### Volume per atom and band gap in a set of crystals of 5 elements

For 11 crystals of 5 elements, the volume per atom and band gap were obtained from PBEsol calculations carried out with VASP, and the results are collected in the following table.

| crystal | structure | volume per atom (Å³) | band gap (eV) |
|---|---|---|---|
| Lu2TaNbSi4O16 | P-4m2 | 10.73 | 2.844 |
| NaLiLa2Ti4O12 | P1 | 11.39 | 2.273 |
| BaSrH3NO6 | P-6 | 11.92 | 2.737 |
| SrCa3Hf2Sn2O12 | P-4 | 12.82 | 4.156 |
| Zr2Ta2PC2N | P4/mmm | 12.84 | 0.000 |
| ZrHfTiPb3O9 | P3m1 | 13.57 | 2.752 |
| BaNaZrBiO6 | F-43m | 14.35 | 1.433 |
| Y3BiSeSO4 | Amm2 | 16.96 | 1.972 |
| Ga6In2BiAs6P | Imm2 | 24.73 | 0.000 |
| Ag2HgSnSe2S2 | Cm | 25.58 | 0.000 |
| Al7Ga2InSb6As4 | Pm | 27.05 | 0.304 |

- At the upper end of the range of volumes per atom stands Al7Ga2InSb6As4 with 27.05 Å³, and at the lower end Lu2TaNbSi4O16 with 10.73 Å³.
- A larger band gap is usually accompanied by a smaller volume per atom in this table.
- An exception is Y3BiSeSO4 compared with Zr2Ta2PC2N. Its band gap is larger: 1.972 eV versus 0.000 eV. Its volume per atom is larger: 16.96 Å³ versus 12.84 Å³.
- Those 7 crystals in the table that contain oxygen average 13.11 Å³ in volume per atom, while the others average 22.55 Å³.

With PBEsol, band gaps typically come out smaller than measured.